**Formation energies of crystals of space group C2/m**

LDA calculations in Quantum ESPRESSO gave the formation energies listed here for 9 crystals of space group C2/m. Unlike the other columns, the mean atomic mass is taken from the formula.

```
crystal    mean atomic mass (u)  formation energy (eV/atom)
Li2CuO2                   21.88                     -1.4954
Li2TaNbO6                 38.37                     -2.9067
Li2HfO3                   40.06                     -3.1385
Y6ScAlN8                  44.84                     -1.9459
YScInN3                   48.45                     -1.4316
Zr2CN                     52.12                     -1.4497
Cr3Fe2                    53.54                      0.0646
Ni3Sn4                    92.99                     -0.2877
Ta3WC4                    96.84                     -0.4701
```

Cr3Fe2 tops the table in formation energy with 0.0646 eV/atom, while Li2HfO3 is at the bottom with -3.1385 eV/atom. Crystals with a higher formation energy mostly have a higher mean atomic mass as well. Li2CuO2 and Li2HfO3 are an exception. With -1.4954 eV/atom against -3.1385 eV/atom, Li2CuO2 has the higher formation energy, yet its mean atomic mass of 21.88 u is lower than the 40.06 u of Li2HfO3. Mean formation energy: -2.5135 eV/atom for the 3 crystals that contain oxygen, -0.9201 eV/atom for the others.